**The minimum direct gap, surface energy, ionisation energy and electron affinity of films with (110) faces that contain oxygen**

The minimum direct gap, surface energy, ionisation energy and electron affinity of 15 films with (110) faces that contain oxygen were computed with PBEsol. VASP 6.6.1 was used for all runs, and the table shows the results.

| crystal | crystal structure | film | minimum direct gap (eV) | surface energy (J/m²) | ionisation energy (eV) | electron affinity (eV) |
|---|---|---|---|---|---|---|
| BaO(110) | rock salt | 5.9 Å | 0.9 | 1.041 | 2.5 | 1.6 |
| Mg2P2O7(110) | C2/m | 10.0 Å | 5.0 | 0.528 | 7.4 | 2.5 |
| Mg3ZnO4(110) | P4/mmm | 4.2 Å | 2.8 | 0.938 | 4.9 | 2.6 |
| LuPO4(110) | I4_1/amd | 4.8 Å | 4.3 | 0.985 | 7.5 | 3.2 |
| MgZnO2(110) | P4/mmm | 6.4 Å | 2.6 | 0.871 | 4.5 | 3.4 |
| Ca2Ge3O8(110) | C2/m | 10.3 Å | 3.1 | 0.966 | 6.4 | 3.4 |
| ZnBeO2(110) | I-42d | 4.5 Å | 2.9 | 1.281 | 6.3 | 3.5 |
| Mg2ZnCdO4(110) | P4mm | 8.8 Å | 1.8 | 0.640 | 4.8 | 3.6 |
| HfTiO4(110) | C2/m | 10.9 Å | 3.2 | 0.719 | 7.3 | 4.1 |
| AlGaO3(110) | C2/m | 8.7 Å | 2.7 | 1.653 | 6.8 | 4.1 |
| YVO4(110) | I4_1/amd | 5.0 Å | 3.1 | 0.781 | 7.6 | 4.4 |
| TiTaO4(110) | I4_1md | 9.5 Å | 0.4 | 1.011 | 4.7 | 4.5 |
| TiO2(110) | I4_1/amd | 12.0 Å | 2.2 | 1.255 | 6.8 | 4.6 |
| Sr2InPO6(110) | Fm-3m | 8.2 Å | 0.2 | 1.664 | 5.1 | 5.0 |
| NbCoO4(110) | C2/m | 7.2 Å | 0.3 | 0.954 | 5.8 | 5.6 |

At the top of the range in minimum direct gap is Mg2P2O7(110), with 5.0 eV. At the bottom is Sr2InPO6(110), with 0.2 eV. Crystals with a higher ionisation energy mostly have a larger minimum direct gap as well. An exception to the trend: NbCoO4(110) has a higher ionisation energy than MgZnO2(110) (5.8 eV against 4.5 eV), but a smaller minimum direct gap (0.3 eV against 2.6 eV).